## Computed ionisation energy, minimum direct gap and electron affinity in a set of films with (110) faces

For 9 films with (110) faces, the ionisation energy, minimum direct gap and electron affinity were calculated with r2SCAN+D3(BJ), using GPAW 26.7.0. The results are given in the following table. Before these calculations, the structures were relaxed with PBEsol, which is not the method used here.

| crystal | crystal structure | film | ionisation energy (eV) | minimum direct gap (eV) | electron affinity (eV) |
|---|---|---|---|---|---|
| InN(110) | zinc blende | 7.1 Å | 5.5 | 0.82 | 4.65 |
| GaAgTe2(110) | I-42d | 11.1 Å | 5.4 | 1.63 | 3.85 |
| BP(110) | zinc blende | 20.8 Å | 5.7 | 1.68 | 5.07 |
| CdSe(110) | – | 9 Å, Se at the surface | 6.0 | 1.79 | 4.19 |
| Cd2SeS(110) | – | 9 Å, S at the surface | 6.1 | 1.81 | 4.29 |
| CuCl(110) | zinc blende | 11.2 Å | 5.6 | 1.83 | 3.73 |
| AlP(110) | zinc blende | 7.7 Å | 6.1 | 2.09 | 4.35 |
| SiC(110) | zinc blende | 9.2 Å, H-capped | 5.3 | 2.43 | 2.89 |
| CsBr(110) | CsCl type | 6.0 Å | 5.5 | 4.77 | 0.75 |

The minimum direct gap ranges from 0.82 eV for InN(110) to 4.77 eV for CsBr(110). A larger minimum direct gap mostly goes together with a smaller electron affinity in this table. Against the tendency, AlP(110) shows a larger minimum direct gap than GaAgTe2(110) (2.09 eV against 1.63 eV) together with a larger electron affinity (4.35 eV against 3.85 eV).